Longitudinal speed of sound, shear modulus, elastic constant C44 and bulk modulus for crystals with the rock-salt structure that contain nitrogen

The table holds calculated longitudinal speed of sound, shear modulus, elastic constant C44 and bulk modulus. It covers 7 crystals with the rock-salt structure that contain nitrogen. The method is CHGNet 0.3.0, and the program is the chgnet package.

| crystal | longitudinal speed of sound (km/s) | shear modulus (GPa) | C44 (GPa) | bulk modulus (GPa) |
|---|---|---|---|---|
| HfN | 4.738 | 45.01 | 38 | 248.2 |
| AlN | 9.899 | 135.85 | 210 | 216.0 |
| ThN | 4.867 | 56.16 | 53 | 205.1 |
| CrN | 6.036 | 44.74 | 31 | 162.4 |
| TiN | 8.080 | 73.67 | 59 | 251.9 |
| ZrN | 6.319 | 48.02 | 45 | 220.0 |
| InN | 4.230 | 34.49 | 42 | 99.0 |

The shear moduli mostly follow the elastic constants C44. A crystal with a higher elastic constant C44 usually has a higher shear modulus. InN and HfN run against this tendency. The elastic constant C44 of InN is higher, at 42 GPa against 38 GPa. Yet its shear modulus is lower, at 34.49 GPa against 45.01 GPa.